Calculated density and volume per atom of crystals of two elements

The table lists 13 crystals of two elements. For each, it gives the density and volume per atom. The values were calculated with WC in SIESTA.

```
crystal             density (g/cm³)  volume per atom (Å³)
Ti2O3 (R-3c)                    4.7                10.230
SrPb3 (Cu3Au type)              9.5                30.835
BiP6 (C2/m)                     5.0                18.801
SrAl4 (I4/mmm)                  3.0                21.862
Ti3Au (Pm-3n)                   8.8                16.138
GeO2 (Pbcn)                     6.1                 9.470
SnO2 (P6_222)                   3.7                22.606
Al3Pt2 (P-3m1)                  9.7                16.174
NaIn3 (Cu3Au type)              6.1                25.102
ZnAu (CsCl type)               14.1                15.464
MnZn (CsCl type)                7.9                12.691
Ag3Pt (Cu3Au type)             13.2                16.352
KPb3 (R-3m)                     8.6                32.025
```

- Of all the crystals, KPb3 reached the largest volume per atom: 32.025 Å³. GeO2 had the smallest volume per atom: 9.470 Å³.
- Density and volume per atom showed no clear relation in this table.
- The rule is simple. Take the mean atomic mass in u. Divide it by the volume per atom in Å³. Multiply by 1.6605 to get the density in g/cm³.
- The 3 crystals that contain oxygen had a mean volume per atom of 14.102 Å³. The others averaged 20.544 Å³.